**Calculated minimum direct gap, effective hole mass and effective electron mass of crystals that contain tellurium**

Using SCAN in VASP, we calculated the minimum direct gap, effective hole mass and effective electron mass of 10 crystals that contain tellurium, and the results are collected in the table below. The structures used here come from an earlier relaxation with PBE, a different method from the one used for the values. Mean atomic masses come straight from the formulae rather than from the calculations.

| crystal | mean atomic mass (u) | minimum direct gap (eV) | hole mass (mₑ) | electron mass (mₑ) |
|---|---|---|---|---|
| Zn4TeSe3 (P-43m) | 78 | 1.37 | 0.238 | 0.109 |
| Pb5Te4S (I4/mmm) | 158 | 0.62 | 0.127 | 0.207 |
| MgZnTe2 (P-4m2) | 86 | 1.86 | 0.314 | 0.145 |
| CdPbTeS (R3m) | 120 | 1.14 | 0.421 | 0.191 |
| BiSbTe3 (Pmc2_1) | 143 | 0.63 | 0.212 | 0.239 |
| Pb5Te4S (R3m) | 158 | 0.96 | 0.745 | 0.406 |
| Mg4TeSe3 (P-43m) | 58 | 2.62 | 0.531 | 0.243 |
| GeSn2Te2Se (P3m1) | 107 | 0.41 | 0.110 | 0.332 |
| Ge4SnTe4S (R3m) | 95 | 0.71 | 0.213 | 0.256 |
| Zn2Cd3HgTe6 (P3m1) | 120 | 0.39 | 0.135 | 0.048 |

On the whole, crystals with a larger minimum direct gap also have a larger effective hole mass, though the rule is not strict. One pair that breaks the pattern is MgZnTe2 and Pb5Te4S (R3m). Although MgZnTe2 has a larger minimum direct gap (1.86 eV, compared with 0.96 eV for Pb5Te4S (R3m)), its effective hole mass is smaller (0.314 mₑ, compared with 0.745 mₑ). For minimum direct gap, Mg4TeSe3 sits at the upper end of the table with 2.62 eV and Zn2Cd3HgTe6 at the lower end with 0.39 eV.